Crystals that contain sulfur: computed net spin moments per atom

For 17 crystals that contain sulfur we compute the net spin moments per atom with LDA in Quantum ESPRESSO. The table gives the values. The structures come from a prior relaxation with PBEsol. Unlike the other columns, the mean atomic mass results from the formula alone.

```
crystal           mean atomic mass (u)  net moment per atom (μB)
MnS2 (Pnma)                         40                      0.00
MnS2 (Pa-3)                         40                      0.33
MnS2 (Fd-3m)                        40                      0.89
MnS2 (Pnnm)                         40                      0.27
Cr2FeS4 (spinel)                    41                      0.29
Cr2CuS4 (P2/m)                      42                      0.72
Cr2CuS4 (spinel)                    42                      0.71
AlFeAs2S6 (R3m)                     43                      0.24
ZnCoS2 (Cm)                         47                      0.00
Fe4Se3S3 (R32)                      56                      0.15
NiMo6S8 (R-3)                       59                      0.01
BaCoSO (Cmcm)                       61                      0.69
Mn4Se3S (P-43m)                     61                      2.35
Mn2TeS (Cm)                         67                      0.00
Cr2CuTe2S2 (Cm)                     70                      0.72
Cs2CrS2 (Ibam)                      76                      0.80
Cs2CoS2 (Ibam)                      78                      0.60
```

In this table the mean atomic mass and the net spin moment per atom show no clear relation.